Computed density and volume per atom across crystals that contain arsenic

For 10 crystals that contain arsenic, we calculated density and volume per atom with PW91, using VASP 6.6.1. The results are given in the following table.

```
crystal           density (g/cm³)  volume per atom (Å³)
PtAs2 (Pa-3)                10.23                 18.66
TaAs2 (C2/m)                 9.93                 18.43
NiPtAs4 (P2_1/c)             8.73                 17.54
Ni6As2P (P-6)                8.01                 12.28
Ni6AsP2 (P-6)                7.69                 11.74
Na2Re2AsP (P4mm)             7.63                 19.01
InAs (rock salt)             6.62                 23.79
In2AsN (Pmn2_1)              6.07                 21.79
InAs (wurtzite)              5.32                 29.59
AlGa2As2P (P3m1)             4.23                 22.70
```

- When the crystals are compared pairwise, the one with the higher density mostly has the smaller volume per atom.
- An exception is found in PtAs2 and Ni6AsP2. The density is 10.23 g/cm³ for PtAs2 and 7.69 g/cm³ for Ni6AsP2, so PtAs2 has the higher density, while its volume per atom, 18.66 Å³, is larger than that of Ni6AsP2, 11.74 Å³.
- PtAs2 has the larger volume per atom, yet it is denser than Ni6AsP2. The explanation is the mean atomic mass: 115.0 u for PtAs2 and 54.3 u for Ni6AsP2. Dividing mass by volume, the heavier atoms of PtAs2 give it the higher density.
- The comparison of TaAs2 with Ni6As2P also runs against the tendency. Although the density of TaAs2 is higher (9.93 g/cm³ against 8.01 g/cm³), its volume per atom of 18.43 Å³ is larger than the 12.28 Å³ found for Ni6As2P.
- Although the atoms of TaAs2 take up more room than those of Ni6As2P, TaAs2 is the denser of the two. This follows from the mean atomic mass, which is 110.3 u for TaAs2 and 59.2 u for Ni6As2P. Since density is mean atomic mass over volume per atom, the heavier atoms outweigh the larger volume.
- Although Ni6AsP2 and Na2Re2AsP are very close in density, at 7.69 g/cm³ and 7.63 g/cm³, their values of the volume per atom, 11.74 Å³ and 19.01 Å³, are clearly apart.
- Crystals that contain nickel, of which there are 3, show a mean volume per atom of 13.85 Å³, while the other crystals average 22.00 Å³.
- The largest volume per atom in the table belongs to InAs (wurtzite), at 29.59 Å³, and the smallest to Ni6AsP2, at 11.74 Å³.